I computed the Fermi velocity and density of states near the Fermi level of 10 crystals with the rock-salt structure at the PBE level with GPAW, and the table below summarizes the values. All calculations used structures that had previously been relaxed with PBEsol. The mean atomic mass follows from the formula alone and is not a result of the calculations.

| crystal | mean Fermi velocity (×10⁵ m/s) | mean atomic mass (u) | DOS within 0.2 eV of the Fermi level (states/eV per atom) |
|---|---|---|---|
| PtTe | 11.372 | 161 | 0.519 |
| InTe | 9.850 | 121 | 0.464 |
| TaN | 9.700 | 97 | 0.408 |
| GaSb | 11.636 | 96 | 0.560 |
| InP | 7.184 | 73 | 0.528 |
| NbC | 8.165 | 52 | 0.362 |
| AlAs | 7.657 | 51 | 0.396 |
| MnS | 5.797 | 43 | 0.618 |
| NiSi | 8.083 | 43 | 0.572 |
| TiN | 7.213 | 31 | 0.408 |

As a rule, though with some exceptions, I find a higher mean atomic mass for crystals whose Fermi velocity is higher. This does not hold for NiSi and InP. Although the Fermi velocity of NiSi is higher (8.083 ×10⁵ m/s compared with 7.184 ×10⁵ m/s), its mean atomic mass of 43 u is lower than the 73 u of InP. In this set, the Fermi velocity is highest for GaSb and lowest for MnS.